Calculated lattice parameter b, effective electron mass and mean nearest-neighbour distance for crystals of space group Pm that contain sulfur

Below are lattice parameter b, effective electron mass and mean nearest-neighbour distance of 8 crystals of space group Pm that contain sulfur. All values come from PBE calculations in CP2K.

| crystal | b (Å) | electron mass (mₑ) | mean nearest-neighbour distance (Å) |
|---|---|---|---|
| Ba7SrZn4S12 | 4.2886 | 0.380 | 2.645 |
| Cd4SeS3 | 4.2539 | 0.102 | 2.586 |
| Ba5Sr3Zn4S12 | 4.2318 | 0.376 | 2.625 |
| MgZnCd2TeS3 | 4.2249 | 0.150 | 2.483 |
| Zn2Cd2Se3S | 4.1632 | 0.084 | 2.479 |
| Zn4TeSeS2 | 4.0402 | 0.121 | 2.421 |
| Cs2Y2S3O | 3.9676 | 0.526 | 2.736 |
| Zr3HfS8 | 3.8056 | 0.365 | 2.575 |

Cs2Y2S3O has the largest effective electron mass in the table, 0.526 mₑ. The smallest effective electron mass, 0.084 mₑ, belongs to Zn2Cd2Se3S. A larger mean nearest-neighbour distance generally goes with a larger effective electron mass in this set. An exception: the mean nearest-neighbour distance of Cd4SeS3 is larger than that of MgZnCd2TeS3 (2.586 Å against 2.483 Å), whereas its effective electron mass is smaller (0.102 mₑ against 0.150 mₑ). Separating the 3 crystals that contain selenium gives a mean effective electron mass of 0.102 mₑ for them and 0.359 mₑ for the rest. Similar mean nearest-neighbour distance does not mean similar effective electron mass: Cd4SeS3 and Zr3HfS8 have 2.586 Å and 2.575 Å, but 0.102 mₑ and 0.365 mₑ.